Calculated mean nearest-neighbour distance and density of states near the Fermi level for elemental crystals

Here we compare 8 elemental crystals. We calculate their mean nearest-neighbour distance and density of states near the Fermi level with optB88-vdW, using Quantum ESPRESSO.

```
crystal	mean nearest-neighbour distance (Å)	DOS within 0.2 eV of the Fermi level (states/eV per atom)
Rh (fcc)	2.7117	1.4
Ir (fcc)	2.7423	1.0
Re (hcp)	2.7560	0.9
Pd (P6_3/mmc)	2.7799	2.3
Al (P6_3/mmc)	2.8460	0.4
Ag (P6_3/mmc)	2.9077	0.3
Ag (fcc)	2.9254	0.3
Au (fcc)	2.9385	0.3
```

Crystals with a larger mean nearest-neighbour distance mostly have a lower density of states near the Fermi level. Compare Pd and Ir. The mean nearest-neighbour distance of Pd is larger, 2.7799 Å against 2.7423 Å, but its density of states near the Fermi level is higher: 2.3 states/eV per atom against 1.0 states/eV per atom. The mean nearest-neighbour distance is largest for Au and smallest for Rh: 2.9385 Å against 2.7117 Å.